The table lists the Fermi velocity and density of states near the Fermi level of 10 crystals of two elements. All values were calculated with PBE in CP2K.

| crystal | structure | mean Fermi velocity (×10⁵ m/s) | DOS within 0.2 eV of the Fermi level (states/eV per atom) |
|---|---|---|---|
| Ti3Sn | Cu3Au type | 1.792 | 1.4 |
| SrCa | P4/mmm | 2.967 | 1.3 |
| Rh2Ir | CdI2 type | 5.348 | 1.2 |
| RhRu | C2/m | 5.095 | 1.2 |
| ReMo | CsCl type | 6.183 | 1.0 |
| TcN | NiAs type | 5.555 | 0.6 |
| VW3 | Cmmm | 5.818 | 0.5 |
| In2Au | R3m | 10.569 | 0.4 |
| GaP | NiAs type | 7.243 | 0.4 |
| PtSi | NiAs type | 8.560 | 0.4 |

As a rule here, the density of states near the Fermi level is lower in crystals whose Fermi velocity is higher. Compare ReMo with TcN. With 6.183 ×10⁵ m/s against 5.555 ×10⁵ m/s, ReMo has the higher Fermi velocity. Its density of states near the Fermi level, however, is higher, at 1.0 states/eV per atom against 0.6 states/eV per atom. Among these crystals, In2Au has the highest Fermi velocity (10.569 ×10⁵ m/s) and Ti3Sn the lowest Fermi velocity (1.792 ×10⁵ m/s).